Here 8 films with (110) faces are compared by their work function and mean nearest-neighbour distance, each value calculated with PBEsol as implemented in GPAW.

| crystal | crystal structure | film | work function (eV) | mean nearest-neighbour distance (Å) |
|---|---|---|---|---|
| MnAlFe2(110) | Heusler | 4.0 Å | 4.729 | 2.306 |
| Cr2Al(110) | – | 8 Å, Al at the surface | 4.962 | 2.332 |
| InAgAu(110) | half-Heusler | 9.0 Å | 4.458 | 2.738 |
| AlCu(110) | – | 14 Å, Al at the surface | 4.513 | 2.559 |
| LiGa4CdIr2(110) | – | 8 Å, Cd at the surface | 4.253 | 2.590 |
| WMoSi3Ge(110) | P4mm | 6.8 Å | 4.378 | 2.538 |
| CdO(110) | rock salt | 10.0 Å | 4.959 | 2.270 |
| Ag(110) | fcc | 8.6 Å | 4.325 | 2.805 |

Reading down the column, Ag(110) has the largest mean nearest-neighbour distance, 2.805 Å, and CdO(110) the smallest, 2.270 Å. Mean nearest-neighbour distance and work function tend to move in opposite directions here, a larger mean nearest-neighbour distance mostly coming with a smaller work function. Against the tendency, Cr2Al(110) combines a larger mean nearest-neighbour distance than MnAlFe2(110) (2.332 Å against 2.306 Å) with a work function that is larger (4.962 eV against 4.729 eV).